# Calculated electron affinity and ionisation energy of films with (10-10) faces

For 6 films with (10-10) faces, the electron affinity and ionisation energy given here were obtained from PBE0@PBE calculations carried out with GPAW 26.7.0. The calculations start from structures that had already been relaxed with PBEsol.

| crystal | crystal structure | film | electron affinity (eV) | ionisation energy (eV) |
|---|---|---|---|---|
| SnO2(10-10) | P3_121 | 10.6 Å | 5.837 | 9.407 |
| AlInO3(10-10) | P6_3/mmc | 5.6 Å | 3.757 | 7.657 |
| CsMgCl3(10-10) | P6_3/mmc | 18.7 Å | 0.445 | 7.636 |
| Ga2InN3(10-10) | – | 8 Å, In at the surface | 3.986 | 5.918 |
| InN(10-10) | – | 12 Å, In at the surface | 4.921 | 6.156 |
| AlP(10-10) | wurtzite | 6.7 Å | 3.366 | 6.599 |

At one end of the range stands SnO2(10-10), whose electron affinity of 5.837 eV is the largest in the table, and at the other end CsMgCl3(10-10), with 0.445 eV. The values give no clear sign that the ionisation energy depends on the electron affinity here.